Using VASP with PBE, I calculated the maximum atomic spin moment and surface energy of 7 films that contain carbon, as listed below.

\begin{tabular}{lrrrr}
\hline
crystal & crystal structure & film & max. spin moment of an atom (μB) & surface energy (J/m²) \\
\hline
NbCr3C4(100) & C2/m & 14.4 Å & 1.9 & 2.36 \\
Fe3C(100) & Pnma & 5.0 Å & 2.7 & 2.80 \\
Cr2CN(0001) & P-3m1 & 8.1 Å & 0.0 & 0.56 \\
TiWCN(11-20) & P3m1 & 7.3 Å & 0.1 & 2.97 \\
VSi3C4(11-20) & P3m1 & 4.7 Å & 0.0 & 2.41 \\
CrTeC(100) & Pmn2\_1 & 6.8 Å & 2.3 & 0.43 \\
SrCo2SeC(100) & I4mm & 7.2 Å & 0.0 & 0.76 \\
\hline
\end{tabular}

I could not see any clear link between the maximum atomic spin moment and the surface energy in these results.